Calculated formation energy, effective hole mass, mean nearest-neighbour distance and minimum direct gap (method PBEsol, code VASP) are tabulated for 9 crystals of space group R3.

```
crystal	formation energy (eV/atom)	hole mass (mₑ)	mean nearest-neighbour distance (Å)	minimum direct gap (eV)
Nb2PbO6	-2.48	2.1	1.973	2.734
YAl2Ga5O12	-2.42	3.1	1.928	3.252
Sc2AlN3	-1.68	0.4	2.007	2.096
AlIn2N3	-0.46	0.3	1.993	0.619
ScAlO3	-3.32	1.2	1.931	4.505
AlGa4InP6	-0.38	0.3	2.369	1.236
ScAlGa2S6	-1.01	0.9	2.393	1.603
Zn3Al2S6	-0.92	1.1	2.263	2.600
Sc2SnPbO6	-2.52	2.4	2.098	2.284
```

Crystals that contain oxygen, 4 in total, average 2.2 mₑ in effective hole mass. The remaining crystals average 0.6 mₑ. Across the table, minimum direct gap and effective hole mass largely rise together. Compare ScAlO3 and Sc2SnPbO6: minimum direct gap 4.505 eV and 2.284 eV, effective hole mass 1.2 mₑ and 2.4 mₑ. Despite the larger minimum direct gap, ScAlO3 has the smaller effective hole mass.